**Crystals that contain tin: calculated effective electron mass and band gap**

Listed below are the calculated effective electron mass and band gap of 10 crystals that contain tin. The calculations were done with PBE in CP2K. All structures were taken from an earlier relaxation with PBEsol. Unlike the other columns, the mean atomic mass does not come from the calculations but simply from the formula.

| crystal | structure | mean atomic mass (u) | electron mass (mₑ) | band gap (eV) |
|---|---|---|---|---|
| TiSi2SnO8 | P3m1 | 29.2 | 0.94 | 3.49 |
| SrCaSn2O6 | I-42m | 46.1 | 0.29 | 1.97 |
| ZrHf2SnO8 | P-4m2 | 57.9 | 0.44 | 2.62 |
| Hf2NiPtSn2 | R3m | 141.4 | 0.80 | 0.65 |
| SnO2 | P4_2/mnm | 50.2 | 0.17 | 0.91 |
| MgCd3Sn2O8 | Pm | 51.9 | 0.18 | 0.96 |
| TiSnPb2O6 | I4/m | 67.7 | 0.35 | 2.19 |
| Ti2NiPtSn2 | R3m | 97.8 | 1.48 | 0.69 |
| HfSiSn2O8 | I-4 | 47.7 | 0.33 | 2.32 |
| SiGeSn2O8 | C2 | 38.8 | 0.47 | 2.79 |

The band gap is largest for TiSi2SnO8 (3.49 eV) and smallest for Hf2NiPtSn2 (0.65 eV). In most cases, a larger band gap goes together with a lower mean atomic mass. A comparison of ZrHf2SnO8 with SrCaSn2O6 runs against this tendency: ZrHf2SnO8 has a larger band gap (2.62 eV against 1.97 eV), and yet its mean atomic mass, 57.9 u, is higher than the 46.1 u of SrCaSn2O6. The 3 crystals that contain silicon have a mean band gap of 2.87 eV, compared with 1.43 eV for the remaining crystals.